**Formation energy, density of states near the Fermi level and lattice parameter a of crystals of space group P4mm that contain rhodium**

Calculated formation energy, density of states near the Fermi level and lattice parameter a for 9 crystals of space group P4mm that contain rhodium (r2SCAN, the unnamed code). The mean atomic mass needs no calculation beyond the formula.

| crystal | formation energy (eV/atom) | mean atomic mass (u) | DOS within 0.2 eV of the Fermi level (states/eV per atom) | a (Å) |
|---|---|---|---|---|
| TaCuRhRu | -0.3344 | 112 | 0.4 | 3.1539 |
| TiAlCoRh | -0.7257 | 59 | 0.6 | 3.0136 |
| NbAlCoRh | -0.5404 | 70 | 0.6 | 2.8339 |
| Al3CuPtRh | -0.7993 | 74 | 0.3 | 3.0218 |
| Al3AgPtRh | -0.7199 | 81 | 0.3 | 3.0610 |
| TiTaAlRh | -0.4838 | 90 | 0.6 | 2.8571 |
| Al3PtRhRu | -1.0299 | 80 | 0.2 | 3.0300 |
| NbCuRhRu | -0.2556 | 90 | 0.4 | 3.1632 |
| HfAlCoRh | -0.6856 | 92 | 0.5 | 3.1276 |

Range of lattice parameter a: from 2.8339 Å for NbAlCoRh up to 3.1632 Å for NbCuRhRu. The lattice parameter a broadly follows the mean atomic mass: a higher mean atomic mass usually comes with a larger lattice parameter a. Against the trend, TiTaAlRh has a lattice parameter a of 2.8571 Å, smaller than the 3.0300 Å of Al3PtRhRu, even though its mean atomic mass of 90 u is higher than the 80 u of Al3PtRhRu. For the 3 entries that contain ruthenium, the mean lattice parameter a comes to 3.1157 Å, against 2.9858 Å for the others.